Table of lattice parameter c and lattice parameter b for crystals of space group Pc that contain sulfur

Calculations with SevenNet-0 in SevenNet 0.13.0 gave the lattice parameter c and lattice parameter b shown here for 6 crystals of space group Pc that contain sulfur.

| crystal | c (Å) | b (Å) |
|---|---|---|
| Li2MgSnSe3S | 10.73 | 7.23 |
| Li2MgSnSe2S2 | 10.59 | 7.14 |
| Li2MgSnS4 | 10.39 | 6.94 |
| Li2Ga2S3O | 9.36 | 6.48 |
| Li2Ga2SO3 | 8.69 | 5.57 |
| SnSeS | 6.77 | 8.49 |

Across the table, the lattice parameter c ranges from 6.77 Å for SnSeS to 10.73 Å for Li2MgSnSe3S. Between lattice parameter b and lattice parameter c there is no evident correlation here. The 3 crystals that contain magnesium have a mean lattice parameter c of 10.57 Å, the remaining ones a mean of 8.27 Å.